## A table of volume per atom and effective hole mass for crystals of space group P3m1

In this section we turn to 7 crystals of space group P3m1, whose volume per atom and effective hole mass were calculated with PBEsol using VASP and are set out in the table below. The mean atomic mass in the table is not a result of the calculations but follows directly from the chemical formula.

```
crystal,volume per atom (Å³),hole mass (mₑ),mean atomic mass (u)
Y2ScAl3N6,13.37,3.142,32.3
Y2AlGa3N6,10.85,0.649,41.5
AlGa4InN6,11.86,0.579,42.1
Be3Cd3Se5S,21.71,0.426,65.9
NaLi5Sb2,20.90,0.423,37.7
Al3InAs2P2,22.84,0.251,50.9
Cd8TeSe4S3,27.57,0.207,89.9
```

Comparing the effective hole mass with the volume per atom, one finds that a larger effective hole mass goes with a smaller volume per atom in most of the table. The tendency does not hold everywhere. Compared with Y2AlGa3N6, Y2ScAl3N6 has the larger effective hole mass (3.142 mₑ against 0.649 mₑ) but a volume per atom that is larger, 13.37 Å³ against 10.85 Å³.